For 17 crystals that contain ruthenium I calculated the formation energy, volume per atom and net spin moment per atom with PBE, using VASP 6.6.1, and the following table sets out the results. Unlike the other values, the mean atomic mass follows from the chemical formula and not from the calculations.

```
crystal         structure  mean atomic mass (u)  formation energy (eV/atom)  volume per atom (Å³)  net moment per atom (μB)
Fe2Ru3SiGe2          Pbam                    74                      -0.170                  13.2                      0.00
VRuB                 Pmma                    54                      -0.539                  10.8                      0.00
V4Ni2RuGe8          P-4m2                    67                      -0.105                  14.9                      0.00
NiRu3Ge6            P-4c2                    80                      -0.224                  15.4                      0.00
Zr2V3Ru          P6_3/mmc                    73                      -0.260                  16.6                      0.00
SrCaTiRuO6           Pmmm                    37                      -2.463                  12.0                      0.02
Ta2IrRuO8            Cmmm                    65                      -1.850                  11.5                      0.07
AlRuBi2O6          P4/mmm                    64                      -1.347                  11.8                      0.10
NaLaRu2O6            Amm2                    46                      -1.688                  12.0                      0.14
CaTiRu2O6             R32                    39                      -1.724                  11.1                      0.18
ZrRuPb2O6            P4mm                    70                      -1.713                  13.8                      0.19
Sr2HfRuO6          P4/mmm                    55                      -2.571                  13.4                      0.20
GaNi2Ru           Heusler                    72                       0.000                  12.6                      0.30
BaRu2PbO6            Imm2                    64                      -1.350                  13.0                      0.38
Cr3Ru5B2           P4/mbm                    68                      -0.056                  12.1                      0.42
Co5CuRu             P-6m2                    66                       0.108                  11.5                      1.05
Ni2Ru        antifluorite                    73                       0.745                  14.8                      1.09
```

Of the crystals in the table, Zr2V3Ru has the largest volume per atom (16.6 Å³) and VRuB the smallest (10.8 Å³). Broadly, I see volume per atom and mean atomic mass rising and falling together here, in the sense that a larger volume per atom tends to come with a higher mean atomic mass. Compare V4Ni2RuGe8 and Fe2Ru3SiGe2. The volume per atom is 14.9 Å³ for V4Ni2RuGe8 and 13.2 Å³ for Fe2Ru3SiGe2, the mean atomic mass 67 u and 74 u. Here the crystal with the larger volume per atom has the lower mean atomic mass, contrary to the trend. Splitting the table into the 4 crystals that contain nickel and the rest, I find mean values of volume per atom of 14.4 Å³ and 12.5 Å³.

Volumes calculated with PBE are usually slightly larger than measured, so the densities end up slightly too low.